## Computed effective electron mass, effective hole mass and volume per atom for crystals that contain tellurium

For 11 crystals that contain tellurium, the table gives the effective electron mass, effective hole mass and volume per atom as obtained from LDA calculations carried out with VASP.

```
crystal	electron mass (mₑ)	hole mass (mₑ)	volume per atom (Å³)
TiZnTeO6 (Cm)	0.50	1.5	11.377
Ag2SiTeO6 (R3)	0.28	1.7	11.815
YBiTeO2 (I4mm)	0.19	0.4	18.708
BaAuTeF (P4/nmm)	0.35	0.4	22.503
Mg5Te3Se2 (R-3m)	0.24	0.3	22.894
KTlTeCl6 (F-43m)	0.43	2.2	25.856
ZnCd3TeSe3 (R3m)	0.05	0.1	27.180
Mg2Hg2Te2SeS (Pmm2)	0.07	0.2	28.726
MgZnCd2Te4 (I-4)	0.09	0.2	31.339
MgZnCdHgTe4 (I-4)	0.07	0.2	31.431
MgZnHg2Te4 (I-4)	0.04	0.1	31.532
```

- There is a general tendency in the table for the volume per atom to be smaller when the effective electron mass is larger.
- The trend does not hold for KTlTeCl6 and YBiTeO2. With 0.43 mₑ, KTlTeCl6 has the larger effective electron mass (against 0.19 mₑ for YBiTeO2), but its volume per atom is larger: 25.856 Å³ against 18.708 Å³.
- Of the crystals listed, MgZnHg2Te4 has the largest volume per atom, 31.532 Å³, and TiZnTeO6 the smallest, 11.377 Å³.